## Transverse speed of sound, Young's modulus and volume per atom across a set of crystals of space group Cmmm

We have now calculated the transverse speed of sound, Young's modulus and volume per atom for 15 crystals of space group Cmmm, using LDA in VASP 6.6.1, and the results are collected in the table.

| crystal | transverse speed of sound (km/s) | Young's modulus (GPa) | volume per atom (Å³) |
|---|---|---|---|
| ZnAg3 | 1.82 | 96 | 15.44 |
| SiPbO4 | 2.74 | 161 | 10.58 |
| TiSi | 3.74 | 168 | 13.81 |
| Al2Co | 3.59 | 173 | 12.23 |
| TiPbO4 | 3.16 | 197 | 11.89 |
| TaSi | 2.85 | 241 | 15.18 |
| RhIr3O8 | 3.11 | 282 | 10.33 |
| ZrGeO4 | 4.40 | 289 | 10.90 |
| HfGeO4 | 3.85 | 312 | 10.69 |
| NbAlO4 | 4.95 | 317 | 10.09 |
| SnSiO4 | 4.74 | 342 | 9.75 |
| HfSiO4 | 4.35 | 366 | 9.91 |
| TiSiO4 | 5.96 | 392 | 8.92 |
| SiGeO4 | 5.70 | 433 | 8.44 |
| CrWSi4 | 4.92 | 439 | 12.46 |

None of the other crystals reaches the transverse speed of sound of TiSiO4, which is 5.96 km/s, and none goes below that of ZnAg3, which is 1.82 km/s. On the whole, the transverse speed of sound follows the Young's modulus upward, although some crystals may not fit the trend. A case that breaks the pattern is TaSi next to TiSi. Its Young's modulus is higher, 241 GPa compared with 168 GPa, and still its transverse speed of sound is lower, 2.85 km/s compared with 3.74 km/s.

As is usual for LDA, expect slightly smaller volumes than measured and therefore slightly higher densities.